We calculated the formation energy and mean nearest-neighbour distance of 14 crystals of space group F-43m that contain sulfur with PBEsol, using VASP, and the results are listed below. Unlike the other columns, the mean atomic mass is taken from the formula and not from the calculations.

```
crystal    formation energy (eV/atom)  mean atomic mass (u)  mean nearest-neighbour distance (Å)
LiLu4ScS8                      -1.964                  72.0                                 2.50
InBSF4                         -1.863                  33.4                                 1.84
MgSc4CdS8                      -1.705                  40.9                                 2.50
ZnSO4                          -1.454                  26.9                                 1.54
Ti4FeS8                        -1.237                  38.8                                 2.31
MgAl4CdS8                      -1.118                  35.8                                 2.42
Nb4FeS8                        -0.985                  52.6                                 2.35
Rb8GeSnS8                      -0.970                  62.9                                 2.75
Ta4FeS8                        -0.950                  79.7                                 2.35
V4FeS8                         -0.877                  39.7                                 2.24
Zn2SeS                         -0.728                  60.4                                 2.36
MgIn4CuS8                      -0.638                  57.4                                 2.43
In5AgS8                        -0.558                  67.0                                 2.51
InBSBr4                        -0.005                  68.2                                 2.53
```

Crystals with a larger mean nearest-neighbour distance tend to have a higher mean atomic mass as well, though not in every case. Not every pair follows this. For MgSc4CdS8 the mean nearest-neighbour distance is 2.50 Å and the mean atomic mass is 40.9 u. For Ta4FeS8 they are 2.35 Å and 79.7 u. So the larger mean nearest-neighbour distance here comes with the lower mean atomic mass.

Likewise, Rb8GeSnS8 and LiLu4ScS8 do not follow the pattern. Although the mean nearest-neighbour distance of Rb8GeSnS8 (2.75 Å) is larger than that of LiLu4ScS8 (2.50 Å), the mean atomic mass of Rb8GeSnS8 (62.9 u) is lower than that of LiLu4ScS8 (72.0 u). The mean nearest-neighbour distance ranges from 1.54 Å for ZnSO4 up to 2.75 Å for Rb8GeSnS8.